Crystals of four elements: maximum zone-centre phonon frequency without LO shift, minimum direct gap, mean nearest-neighbour distance and minimum optical phonon frequency

This table brings together 13 crystals of four elements and their maximum zone-centre phonon frequency without LO shift, minimum direct gap, mean nearest-neighbour distance and minimum optical phonon frequency. The numbers come from PBEsol calculations run in the unnamed code.

| crystal | structure | max. phonon at Γ, no LO shift (cm⁻¹) | minimum direct gap (eV) | mean nearest-neighbour distance (Å) | min. optical phonon at Γ (cm⁻¹) |
|---|---|---|---|---|---|
| Lu3Si5N9O | Pbcm | 1171.0 | 3.137 | 1.806 | 27.68 |
| HfZnSi2O7 | C2 | 1119.1 | 4.107 | 1.704 | 27.18 |
| TiSiN2O | Cc | 946.9 | 2.515 | 1.710 | 142.85 |
| Ba2ZrTiO6 | Fm-3m | 778.8 | 2.387 | 2.169 | 109.56 |
| ZrSn2Pb3O9 | Cm | 775.7 | 3.003 | 2.109 | -27.18 |
| Ti2SnPb3O9 | P4/mmm | 770.6 | 1.732 | 2.123 | -172.64 |
| CaTi2SnO6 | P4/mmm | 768.5 | 1.661 | 2.085 | -171.36 |
| Bi4TeSO4 | Cmmm | 460.8 | 1.190 | 2.515 | -35.83 |
| AlGa5As2P4 | Cm | 427.3 | 1.291 | 2.369 | 70.84 |
| Ga4SbAs2P | Pmm2 | 348.6 | 0.195 | 2.429 | 55.34 |
| Zn5CdSe2S4 | P3m1 | 337.4 | 1.338 | 2.348 | 31.32 |
| Cs4HfGeCl12 | R-3m | 321.8 | 2.559 | 2.654 | 25.20 |
| Ca2AlAgTe4 | I-42m | 292.1 | 1.733 | 2.748 | 26.21 |

- The mean nearest-neighbour distance ranges from 1.704 Å for HfZnSi2O7 up to 2.748 Å for Ca2AlAgTe4.
- If you sort the crystals by mean nearest-neighbour distance, the maximum zone-centre phonon frequency without LO shift generally falls as you go, if not at every single step.
- Not every crystal fits, though. Ba2ZrTiO6 has a larger mean nearest-neighbour distance than CaTi2SnO6 (2.169 Å against 2.085 Å), yet a higher maximum zone-centre phonon frequency without LO shift (778.8 cm⁻¹ against 768.5 cm⁻¹).
- Bi4TeSO4 and Zn5CdSe2S4 also go against the trend: Bi4TeSO4 has the larger mean nearest-neighbour distance (2.515 Å against 2.348 Å), yet its maximum zone-centre phonon frequency without LO shift of 460.8 cm⁻¹ is higher than the 337.4 cm⁻¹ of Zn5CdSe2S4.

In this table a negative phonon frequency stands for an imaginary one, which means the structure is not stable in this form.